## Calculated elastic constant C13, bulk modulus, minimum optical phonon frequency and density of crystals that contain hafnium

The following data cover 9 crystals that contain hafnium. Their elastic constant C13, bulk modulus, minimum optical phonon frequency and density were calculated with SevenNet-l3i5, using SevenNet.

| crystal | structure | C13 (GPa) | bulk modulus (GPa) | min. optical phonon at Γ (cm⁻¹) | density (g/cm³) |
|---|---|---|---|---|---|
| Mg2ZrHfSi2 | P-3m1 | 58.9 | 80.06 | 72 | 5.70 |
| Ba3HfO5 | I4/mcm | 46.3 | 57.08 | -115 | 6.35 |
| HfTi4V2N7 | R3m | 249.5 | 319.14 | 69 | 7.01 |
| HfIn2CdO6 | P-6m2 | 75.8 | 117.96 | -150 | 7.17 |
| Ba3HfSn2O9 | P4/mmm | 81.1 | 145.58 | 71 | 7.30 |
| HfTi3CN3 | P4mm | 163.2 | 275.84 | 120 | 7.51 |
| HfZnO3 | R3c | 92.8 | 146.49 | 44 | 8.15 |
| Zr2HfCN2 | P3m1 | 159.3 | 243.39 | 70 | 8.95 |
| ZrHfVN3 | P3m1 | 162.8 | 225.82 | 100 | 9.21 |

On the whole, a higher elastic constant C13 goes with a higher bulk modulus. The tendency does not hold for ZrHfVN3 and Zr2HfCN2. Here the crystal with the higher elastic constant C13, ZrHfVN3 (162.8 GPa against 159.3 GPa), has the lower bulk modulus (225.82 GPa against 243.39 GPa). For the 4 crystals that contain nitrogen, the elastic constant C13 averages 183.7 GPa. The remaining entries average 71.0 GPa. Frequencies listed as negative in the table are imaginary. Where they occur, the structure is not stable in the form given.